Using VASP at the r2SCAN+D3(BJ) level, the minimum direct gap, effective electron mass and mean nearest-neighbour distance were worked out for 11 crystals of three elements, as the table shows.

| crystal | structure | minimum direct gap (eV) | electron mass (mₑ) | mean nearest-neighbour distance (Å) |
|---|---|---|---|---|
| Sb6Te7Se2 | C2/m | 0.338 | 0.129 | 2.918 |
| InCuBr4 | C2/m | 0.766 | 0.428 | 2.654 |
| Zn2SeO | P-4m2 | 1.039 | 0.131 | 2.168 |
| MoSeS | Pm | 1.250 | 0.659 | 2.441 |
| GaIn3S4 | Cm | 1.285 | 0.189 | 2.446 |
| AuAsF4 | Cmmm | 1.419 | 0.668 | 2.098 |
| W4Se7S | Cm | 1.559 | 0.536 | 2.487 |
| Ba2PbO4 | Pbam | 2.055 | 0.451 | 2.331 |
| AlB7N8 | Cm | 2.660 | 1.469 | 1.457 |
| SiC2N4 | Pn-3m | 4.827 | 1.218 | 1.269 |
| Be4I5Br3 | P1 | 4.909 | 0.870 | 2.287 |

Broadly, the crystals with the larger effective electron masses were those with the smaller mean nearest-neighbour distances. A counterexample came from W4Se7S and Zn2SeO: with 0.536 mₑ the effective electron mass of W4Se7S was larger than the 0.131 mₑ of Zn2SeO, but its mean nearest-neighbour distance of 2.487 Å was larger than 2.168 Å. Sb6Te7Se2 and Zn2SeO had nearly the same effective electron mass, 0.129 mₑ and 0.131 mₑ, but clearly different mean nearest-neighbour distances: 2.918 Å and 2.168 Å. Among these crystals, Sb6Te7Se2 had the largest mean nearest-neighbour distance, at 2.918 Å, and SiC2N4 the smallest, at 1.269 Å.